Calculated values: layer spacing, interlayer binding energy and band gap of sheets that contain sulfur

The table lists the calculated layer spacing, interlayer binding energy and band gap of 7 sheets that contain sulfur, obtained with LDA in CP2K.

| crystal | form | layer spacing (Å) | binding energy of the two layers (J/m²) | band gap (eV) |
|---|---|---|---|---|
| MoS2 | parallel, S over S | 6.6136 | 0.18 | 1.547 |
| SnS2 | turned 180°, S over a deeper S | 5.6489 | 0.22 | 1.278 |
| In2SeS | parallel, S over a hollow | 8.0824 | 0.17 | 1.108 |
| ZrS2 | turned 180°, S over Zr | 5.7115 | 0.26 | 0.859 |
| GaSbSe2S | parallel, Se over S | 9.7566 | 0.11 | 0.402 |
| GeSb2S4 | parallel, S over a deeper S | 12.1389 | 0.31 | 0.000 |
| ScGaS3 | parallel, S over a deeper S | 8.9029 | 0.21 | 0.000 |

The crystals with a larger band gap mostly have a smaller layer spacing. Compared with SnS2, MoS2 has the larger band gap (1.547 eV against 1.278 eV), yet its layer spacing is larger, at 6.6136 Å against 5.6489 Å.